Lattice parameter c, formation energy and mean nearest-neighbour distance of crystals of space group I-42m

Each row gives one of 7 crystals of space group I-42m. The columns hold the lattice parameter c, formation energy and mean nearest-neighbour distance, as calculated with WC in GPAW.

```
crystal      c (Å)  formation energy (eV/atom)  mean nearest-neighbour distance (Å)
Li2AgPSe4   10.890                     −0.5111                                 2.35
CdCu2SiSe4  10.871                     −0.3644                                 2.38
CdCu2GeSe4  11.048                     −0.3197                                 2.42
Ga2CdSiAs4  11.214                     −0.1965                                 2.42
In2CdSiAs4  11.577                     −0.1442                                 2.47
Cu2AgPSe4   10.451                     −0.1194                                 2.35
AgAu2PSe4   11.212                      0.0467                                 2.40
```

In this table, the mean nearest-neighbour distance tends to be larger where the lattice parameter c is larger. Compare Li2AgPSe4 with CdCu2SiSe4. The lattice parameter c of Li2AgPSe4 is larger, at 10.890 Å versus 10.871 Å. Its mean nearest-neighbour distance, at 2.35 Å versus 2.38 Å, is smaller all the same. The largest lattice parameter c here is 11.577 Å, for In2CdSiAs4. The smallest is 10.451 Å, for Cu2AgPSe4. The mean lattice parameter c is 10.790 Å for the 3 crystals that contain copper. It is 11.223 Å for the remaining ones.